Using VASP at the PBE level, we have calculated the band gaps of 10 crystals of space group Pmmm. The results are collected in the table below. All structures had been optimised with r2SCAN before the present calculations. The mean atomic mass is not a calculated quantity but follows directly from the chemical formula.

| crystal | mean atomic mass (u) | band gap (eV) |
|---|---|---|
| Zr3TiO8 | 37.46 | 1.704 |
| HfTi3Si4 | 54.30 | 0.000 |
| Zr3HfO8 | 48.35 | 3.389 |
| Ti3NbSi4 | 43.61 | 0.000 |
| HfTi2NbSi4 | 59.93 | 0.000 |
| BaZrHfPbO6 | 71.02 | 3.408 |
| Zr3GeO8 | 39.52 | 1.179 |
| Zr3NbO8 | 41.21 | 0.000 |
| ZrTi3Si4 | 43.40 | 0.000 |
| Zr3SiO8 | 35.81 | 1.466 |

The mean atomic mass and the band gap do not appear to be related in any systematic way here.